We have now calculated the ionisation energy and surface energy for 18 films with (110) faces that contain nitrogen, using PBEsol in the unnamed plane-wave code, and the results are collected in the table.

| crystal | crystal structure | film | ionisation energy (eV) | surface energy (J/m²) |
|---|---|---|---|---|
| Sc4InN5(110) | C2/m | 12.1 Å | 3.960 | 2.6 |
| GaN(110) | zinc blende | 11.1 Å | 5.816 | 1.9 |
| ZnCN2(110) | I-42d | 12.4 Å | 6.154 | 0.4 |
| Ga3AsN2(110) | Cmc2_1 | 10.3 Å | 5.420 | 0.9 |
| AlN(110) | zinc blende | 15.5 Å | 5.723 | 2.4 |
| ScAlN2(110) | P4/mmm | 17.2 Å | 3.665 | 1.1 |
| YSc3InN5(110) | I4mm | 9.2 Å | 3.569 | 1.1 |
| ScN(110) | zinc blende | 6.8 Å | 3.659 | 1.7 |
| YSc2N3(110) | I4/mmm | 4.6 Å | 2.964 | 1.1 |
| YScInN3(110) | I4mm | 7.0 Å | 3.749 | 1.0 |
| Sc3In2N5(110) | C2/m | 9.1 Å | 4.032 | 2.3 |
| ScInN2(110) | P4/mmm | 11.4 Å | 3.868 | 1.0 |
| NaPN2(110) | I-42d | 7.0 Å | 5.218 | 1.5 |
| HC2N3(110) | Cmc2_1 | 3.9 Å | 6.444 | 0.4 |
| GaAlN2(110) | P4/mmm | 12.4 Å | 4.399 | 1.2 |
| Li4HN(110) | I4_1/a | 3.4 Å | 2.744 | 0.8 |
| La2SeNF(110) | C2/m | 11.4 Å | 4.522 | 0.9 |
| HfNF(110) | half-Heusler | 12.7 Å | 5.017 | 1.1 |

We see no clear relation between the surface energy and the ionisation energy in this table.